**Computed minimum direct gaps of crystals of three elements**

The table gives minimum direct gaps of 7 crystals of three elements. These are calculated values, obtained with WC+SOC in GPAW. The crystal structures were relaxed beforehand with r2SCAN. The calculations do not give the mean atomic mass. The formula fixes it.

| crystal | structure | mean atomic mass (u) | minimum direct gap (eV) |
|---|---|---|---|
| MgCdTe2 | P-4m2 | 98 | 1.0 |
| AlAgTe2 | P-4m2 | 98 | 0.3 |
| Cs2PtCl6 | Fm-3m | 75 | 1.8 |
| MgCdSe2 | P-4m2 | 74 | 1.2 |
| Rb2PtCl6 | Fm-3m | 64 | 1.6 |
| K2PtCl6 | Fm-3m | 54 | 1.5 |
| MgCdS2 | P-4m2 | 50 | 1.9 |

The trend is negative. Crystals whose minimum direct gap is larger usually show a lower mean atomic mass. An exception: Cs2PtCl6 has a larger minimum direct gap than K2PtCl6 (1.8 eV, 1.5 eV), but a higher mean atomic mass (75 u, 54 u). For crystals that contain chlorine (3 of them), the average minimum direct gap is 1.6 eV. For the others it is 1.1 eV.